For 9 point defects in crystals that contain oxygen, the maximum atomic spin moment and gap between filled and empty levels below were calculated with r2SCAN in VASP.

| crystal | crystal structure | defect | max. spin moment of an atom (μB) | gap between filled and empty levels (eV) |
|---|---|---|---|---|
| Mg4CdO5 | I-4m2 | 10% N | 0.5 | 0.815 |
| CrFeO3 | R-3 | Fe-on-Cr antisite, cell of 40 atoms | 4.0 | 0.858 |
| YTaO4 | C2/c | Mg-doped, cell of 24 atoms | 0.2 | 0.000 |
| TiZnO3 | R3c | Cu-doped, cell of 40 atoms | 0.7 | 0.870 |
| MgZnSiO4 | Imma | Zn vacancy, cell of 27 atoms | 0.2 | 0.000 |
| YVO4 | I4_1/a | Hf-doped, cell of 24 atoms | 0.2 | 0.000 |
| K2WO4 | C2/m | Nb-doped, cell of 28 atoms | 0.6 | 0.702 |
| Ba4Zr3O10 | I4/mmm | Cs-doped, cell of 34 atoms | 0.3 | 0.000 |
| Zn2CuAs2O8 | P-1 | 6.25% N | 0.7 | 1.157 |

The Fe-on-Cr antisite in CrFeO3 and Cu-doped TiZnO3 nearly match in gap between filled and empty levels (0.858 eV, 0.870 eV). In maximum atomic spin moment they clearly do not (4.0 μB, 0.7 μB). Crystals with a larger gap between filled and empty levels mostly have a larger maximum atomic spin moment. Compare Zn2CuAs2O8 with 6.25% N and the Fe-on-Cr antisite in CrFeO3: Zn2CuAs2O8 with 6.25% N has the larger gap between filled and empty levels (1.157 eV, 0.858 eV), but the smaller maximum atomic spin moment (0.7 μB, 4.0 μB).